The table lists the calculated volume per atom, maximum zone-centre phonon frequency without LO shift and longitudinal speed of sound of 15 crystals of two elements, obtained at the EAM level with LAMMPS 22 Jul 2025.

| crystal | structure | volume per atom (Å³) | max. phonon at Γ, no LO shift (cm⁻¹) | longitudinal speed of sound (km/s) |
|---|---|---|---|---|
| CoCu | Amm2 | 11.469 | 296.72 | 5.012 |
| TaMo7 | C2/m | 15.855 | 282.29 | 6.094 |
| CoAg | NiAs type | 14.296 | 236.46 | 4.716 |
| FePd3 | C2/m | 13.992 | 233.02 | 4.920 |
| Ta8Pd | I4/mmm | 17.944 | 154.79 | 4.091 |
| Ta3Mo5 | Pmmm | 16.369 | 248.93 | 5.358 |
| Ta2W3 | C2/m | 16.599 | 202.02 | 4.740 |
| AgW2 | Fmmm | 16.836 | 199.66 | 4.472 |
| W3Mo5 | Cmm2 | 15.755 | 276.83 | 5.858 |
| TiMo3 | P4/mmm | 15.950 | 266.01 | 6.391 |
| Fe7Ni | Pmmm | 11.454 | 372.76 | 6.012 |
| NiAg3 | Cmmm | 15.860 | 208.27 | 4.138 |
| AgAu3 | Cu3Au type | 16.802 | 149.30 | 3.395 |
| W4Mo3 | Fmmm | 15.843 | 261.93 | 5.626 |
| Ag3Mo5 | C2/m | 16.728 | 240.94 | 5.312 |

- No crystal in the table exceeded the longitudinal speed of sound of TiMo3, which came to 6.391 km/s, and none fell below the 3.395 km/s of AgAu3.
- Crystals with a higher longitudinal speed of sound mostly had a higher maximum zone-centre phonon frequency without LO shift as well.
- Not every pair followed this tendency. TiMo3 had the higher longitudinal speed of sound (6.391 km/s against 5.012 km/s for CoCu), yet its maximum zone-centre phonon frequency without LO shift was lower: 266.01 cm⁻¹ against 296.72 cm⁻¹.
- Averaged over the 6 crystals that contain molybdenum, the longitudinal speed of sound came to 5.773 km/s. For the others it was 4.611 km/s.